We calculated the density and refractive index of 8 crystals of two elements with PBEsol in the unnamed code. The results are collected in the table below.

```
crystal,structure,density (g/cm³),long-wavelength refractive index
SiN,Pnnm,2.785,2.3
BP,wurtzite,3.006,3.0
Li2Te,antifluorite,3.511,2.3
MgO,rock salt,3.577,1.8
GaP,zinc blende,4.157,3.3
TiO2,P4_2/mnm,4.281,2.8
BaF2,P-62m,5.613,1.6
TeO3,R-3c,6.241,2.3
```

For these crystals, the density and the refractive index are not related in any obvious way. Of all crystals in the table, TeO3 has the highest density and SiN the lowest.